### Table of lattice parameter a and basal-plane lattice thermal conductivity at 300 K for crystals of space group R3m that contain antimony

This table holds calculated lattice parameter a and basal-plane lattice thermal conductivity at 300 K for 17 crystals of space group R3m that contain antimony. The method was r2SCAN, run in the unnamed plane-wave code. Mean atomic mass depends only on the formula. It is not a result of the calculations. Not every crystal here is known to be makeable. Some exist only on paper. Calculations like these cannot settle that.

```
crystal	a (Å)	basal-plane lattice thermal conductivity at 300 K (W/(m K))	mean atomic mass (u)
B7Sb2As2P3	3.410	197.85	40
Ga5SbAsP3	3.981	27.00	64
Ga3In2Sb5	4.456	12.67	105
Ga7Sb3As4	4.154	21.61	82
Al7Sb6As	4.319	39.80	71
In7Sb6As	4.594	11.04	115
Ga5Sb4As	4.277	22.38	91
GaIn6Sb7	4.596	11.60	115
In7Sb2As4P	4.391	11.86	98
Al4SbAs2P	4.064	47.67	51
Al7Sb2As4P	4.093	43.16	55
Ga2In5Sb7	4.553	10.91	112
Al5SbAs3P	4.054	46.11	51
Ga7Sb2As2P3	4.037	22.64	70
Ga4In3Sb7	4.468	13.22	105
Ga7Sb6As	4.294	23.14	92
Al5SbAsP3	3.996	42.27	42
```

In most pairs of crystals, the one with the higher mean atomic mass has the lower basal-plane lattice thermal conductivity at 300 K. Ga7Sb6As and Ga7Sb3As4 break the tendency. With 92 u, the mean atomic mass of Ga7Sb6As is higher than the 82 u of Ga7Sb3As4. Its basal-plane lattice thermal conductivity at 300 K, 23.14 W/(m K), is higher than the 21.61 W/(m K) of Ga7Sb3As4. Going down a group changes one element in Al7Sb6As 39.80 W/(m K), Ga7Sb6As 23.14 W/(m K), In7Sb6As 11.04 W/(m K). The basal-plane lattice thermal conductivity at 300 K decreases at each step.